Point defects in crystals that contain germanium: change in volume per atom, density of states near the Fermi level and substitution energy

The 10 point defects in crystals that contain germanium in the table below are compared by their change in volume per atom, density of states near the Fermi level and substitution energy. Every entry is a calculated value, obtained with PBEsol as implemented in VASP.

| crystal | crystal structure | defect | change in volume (%) | DOS within 0.4 eV of the Fermi level (states/eV per atom) | substitution energy (eV) |
|---|---|---|---|---|---|
| ScTaGe2Te2 | P4mm | Ga-doped, cell of 24 atoms | -0.348 | 0.3 | 0.067 |
| Ni2Ge | P6_3/mmc | Si-doped, cell of 36 atoms | -0.561 | 0.6 | -0.692 |
| WMoSi3Ge | P4mm | Sb-doped, cell of 24 atoms | 2.268 | 0.2 | 1.515 |
| HfTiSi3Ge | Cm | Mg-doped, cell of 24 atoms | 1.716 | 0.3 | 2.555 |
| Hf2Ge | I4/mcm | Si-doped, cell of 24 atoms | -0.382 | 0.4 | -0.229 |
| Ti4AlGeC2 | P-6m2 | As-doped, cell of 32 atoms | -0.130 | 0.4 | -0.192 |
| SnGeSiC | R3m | Sb-doped, cell of 28 atoms | 0.732 | 0.1 | 1.290 |
| Si7Ge3Sn2 | P3m1 | Bi-doped, cell of 36 atoms | 0.622 | 0.2 | 1.030 |
| Ti3GeC2 | P6_3/mmc | In-doped, cell of 48 atoms | 1.150 | 0.3 | 0.842 |
| Si4Ge2SnC3 | P3m1 | As-doped, cell of 30 atoms | 5.111 | 0.2 | 1.106 |

The highest substitution energy in the table belongs to Mg-doped HfTiSi3Ge (2.555 eV), the lowest to Si-doped Ni2Ge (-0.692 eV). Broadly speaking, substitution energy and change in volume per atom increase together in this table. One departure from the rule concerns Mg-doped HfTiSi3Ge and As-doped Si4Ge2SnC3. Although Mg-doped HfTiSi3Ge has the higher substitution energy (2.555 eV, compared with 1.106 eV), its change in volume per atom of 1.716 % is smaller than the 5.111 % of As-doped Si4Ge2SnC3. The 5 crystals that contain silicon have a mean substitution energy of 1.499 eV, the others one of -0.041 eV. The defect energies apply to neutral defects, with atoms exchanged with the pure elements.